Listed below are the band gap, density of states near the Fermi level and formation energy of 12 crystals that contain lead. All values were obtained from AM05 calculations in SIESTA. Synthesizability is not addressed by calculations of this type, and some of these crystals are hypothetical.

```
crystal	structure	band gap (eV)	DOS within 0.2 eV of the Fermi level (states/eV per atom)	formation energy (eV/atom)
PbBi3	Cm	0.00	0.6	0.0797
CuPbO2	P4/mmm	0.00	0.4	-0.7895
BaPb	Cmcm	0.00	0.4	-0.6652
CaSnPb2	P4/mmm	0.00	0.4	-0.3903
PbC	R-3m	0.00	0.3	1.0649
SnPbSbCl	Amm2	0.00	0.3	-0.2696
SrSn2PbSe6	Imm2	0.00	0.3	-0.6246
SiSn5Pb4	R3m	0.00	0.2	0.2014
ZnPbTe2	R-3m	0.00	0.2	-0.2194
Ge5SnPb4	I-4	0.00	0.1	0.2128
HfCuPbO4	I4mm	0.00	0.1	-1.8511
ZnPbSe2	R-3m	0.00	0.0	-0.4643
```

With 1.0649 eV/atom, the formation energy of PbC is the highest in the set. With −1.8511 eV/atom, that of HfCuPbO4 is the lowest. The data give no indication of a systematic dependence of the formation energy on the density of states near the Fermi level.